Computed band gaps in a set of crystals of space group R-3m that contain oxygen

This table holds calculated band gaps for 7 crystals of space group R-3m that contain oxygen. The method was LDA, and the program CP2K 2026.2. Mean atomic masses follow from the formulas alone and are not part of the computed results.

| crystal | mean atomic mass (u) | band gap (eV) |
|---|---|---|
| ScTlO2 | 70.33 | 0.7 |
| Zr5C2O3 | 52.81 | 0.0 |
| Al3NO3 | 20.42 | 4.4 |
| GaCuO2 | 41.32 | 0.9 |
| AlCuO2 | 30.63 | 2.0 |
| GaAgO2 | 52.40 | 0.6 |
| InCuO2 | 52.59 | 0.3 |

A larger band gap mostly goes together with a lower mean atomic mass in this table. Against the tendency, ScTlO2 shows a larger band gap than InCuO2 (0.7 eV against 0.3 eV) together with a higher mean atomic mass (70.33 u against 52.59 u). Along AlCuO2 2.0 eV, GaCuO2 0.9 eV, InCuO2 0.3 eV, where a single element moves down its group, the band gap decreases from each member to the next.